## Crystals that contain platinum: Fermi velocity, elastic constant C44 and Young's modulus

We calculated the Fermi velocity, elastic constant C44 and Young's modulus of 14 crystals that contain platinum. The method was PBE. The program was the unnamed code. The results are collected in the table below.

| crystal | mean Fermi velocity (×10⁵ m/s) | C44 (GPa) | Young's modulus (GPa) |
|---|---|---|---|
| ScPt (CsCl type) | 6.87 | 53 | 114.1 |
| LiZnPt2 (P4/mmm) | 8.04 | 78 | 144.1 |
| Li2PtSb (F-43m) | 8.10 | 57 | 77.7 |
| PdPtSn2 (P-3m1) | 8.51 | 53 | 94.8 |
| Li2CdPt (F-43m) | 7.63 | 34 | 33.2 |
| ZnAgPt2 (P4/mmm) | 9.12 | 63 | 136.1 |
| Al2Pt (I4/mmm) | 9.66 | 92 | 122.4 |
| AgPtSn2 (P-3m1) | 8.44 | 33 | 62.5 |
| Ni3Pt (Cu3Au type) | 2.36 | 123 | 242.1 |
| TiAl2Pt (Heusler) | 2.92 | 76 | 143.4 |
| FePt3 (Cu3Au type) | 3.22 | 100 | 218.1 |
| Y2ZnPt (P4/mmm) | 4.56 | 37 | 94.5 |
| Li2GaPt (F-43m) | 8.53 | 61 | 86.2 |
| GdCdHgPt (F-43m) | 6.55 | 19 | 44.0 |

Which crystal has the highest Young's modulus? The answer is Ni3Pt, with 242.1 GPa. The lowest Young's modulus is found for Li2CdPt, with 33.2 GPa. A pattern appears when we sort by Young's modulus. As the Young's modulus becomes higher, the elastic constant C44 mostly becomes higher. Some crystals may break the pattern. Not every crystal follows this trend. Compare ScPt with Li2GaPt. ScPt has the higher Young's modulus of the two, 114.1 GPa against 86.2 GPa. Yet its elastic constant C44 is lower, 53 GPa against 61 GPa.